Calculations with PBEsol in Quantum ESPRESSO provided the density of states near the Fermi level and mean nearest-neighbour distance of the 9 films with (0001) faces that contain silver listed here.

| crystal | crystal structure | film | DOS within 0.2 eV of the Fermi level (states/eV per atom) | mean nearest-neighbour distance (Å) |
|---|---|---|---|---|
| Cu5Ag2(0001) | – | 14 Å, Ag at the surface | 0.30 | 2.516 |
| Ag(0001) | – | 7 Å, Ag at the surface | 0.30 | 2.852 |
| AgAu2(0001) | – | 7 Å, Au at the surface | 0.30 | 2.852 |
| CdAg3(0001) | P6_3/mmc | 7.1 Å | 0.32 | 2.895 |
| InAg2(0001) | – | 8 Å, Ag at the surface | 0.36 | 2.833 |
| LiAg(0001) | – | 10 Å, Ag at the surface | 0.36 | 2.674 |
| In3Ag2(0001) | P-3m1 | 11.7 Å | 0.40 | 2.861 |
| TiAg(0001) | – | 9 Å, Ag at the surface | 1.07 | 2.781 |
| Ti3Ag(0001) | P6_3/mmc | 4.8 Å | 1.84 | 2.745 |

The mean nearest-neighbour distance does not follow the density of states near the Fermi level in any clear way here. Of the crystals listed, CdAg3(0001) has the largest mean nearest-neighbour distance (2.895 Å) and Cu5Ag2(0001) the smallest (2.516 Å).